Using GPAW with rSCAN, the ionisation energy, electron affinity and band gap were calculated for 7 films that contain gallium, and the results are collected in the table below. The crystal structures used here had been relaxed beforehand with a different method, r2SCAN.

\begin{tabular}{lrrrrr}
\hline
crystal & crystal structure & film & ionisation energy (eV) & electron affinity (eV) & band gap (eV) \\
\hline
AlGa3As3P(010) & Cm & 9.9 Å & 5.45 & 4.310 & 1.14 \\
GaP(110) & zinc blende & 13.6 Å & 5.64 & 4.381 & 1.26 \\
SrGaSiH(11-20) & P3m1 & 8.4 Å & 4.09 & 3.383 & 0.70 \\
GaIn2P3(010) & Imm2 & 12.1 Å & 5.36 & 3.884 & 1.47 \\
GaAlP2(11-20) & P3m1 & 9.6 Å & 5.94 & 3.933 & 2.01 \\
GaAlN2(001) & – & 8 Å, Ga at the surface & 4.43 & 3.149 & 1.28 \\
AgGaS2(110) & I-42d & 12.0 Å & 6.30 & 4.264 & 2.04 \\
\hline
\end{tabular}

The ionisation energy ranges from 4.09 eV for SrGaSiH(11-20) up to 6.30 eV for AgGaS2(110). There is a general tendency for the ionisation energy and the band gap to rise together, so a higher ionisation energy usually comes with a larger band gap. AlGa3As3P(010) departs from this tendency: its ionisation energy is higher than that of GaAlN2(001) (5.45 eV against 4.43 eV), yet its band gap is smaller (1.14 eV against 1.28 eV).